The following maximum gap near the Fermi level, change in volume per atom and distance to the site's neighbours of 8 point defects in crystals that contain aluminium were calculated with the unnamed plane-wave code at the PBEsol level.

```
crystal       crystal structure                      defect  max. gap near the Fermi level (eV)  change in volume (%)  mean distance to neighbours (Å)
Al2GaInSbAs3                 P1                    16.7% Ge                               0.290                -0.953                            2.459
Al4Ga4As5P3                  Pm   S-doped, cell of 32 atoms                               0.613                 0.458                            2.449
Al3Ga2Sb5                    C2  Sn-doped, cell of 30 atoms                               0.638                 2.713                            2.840
YAl4N5                     C2/m  Hf-doped, cell of 60 atoms                               1.662                 0.967                            2.173
AlGa3O6                      R3  Sn-doped, cell of 40 atoms                               2.793                 2.981                            2.126
Al2SiGeO7                    Cm                     14.3% F                               3.205                30.707                            1.613
MgAl2O4                  spinel  Ge-doped, cell of 56 atoms                               3.522                 1.427                            2.069
AlN                    wurtzite                     4.17% O                               3.804                 0.776                            1.956
```

A larger distance to the site's neighbours generally goes with a smaller maximum gap near the Fermi level across these crystals. Compare Sn-doped Al3Ga2Sb5 with Al2GaInSbAs3 with 16.7% Ge: the distance to the site's neighbours is 2.840 Å against 2.459 Å, while the maximum gap near the Fermi level is 0.638 eV against 0.290 eV, so the maximum gap near the Fermi level of Sn-doped Al3Ga2Sb5 is larger despite its larger distance to the site's neighbours. For the 4 crystals that contain gallium, the mean maximum gap near the Fermi level comes to 1.084 eV, while the other crystals give 3.048 eV. The maximum gaps near the Fermi level span 0.290 eV (Al2GaInSbAs3 with 16.7% Ge) to 3.804 eV (AlN with 4.17% O).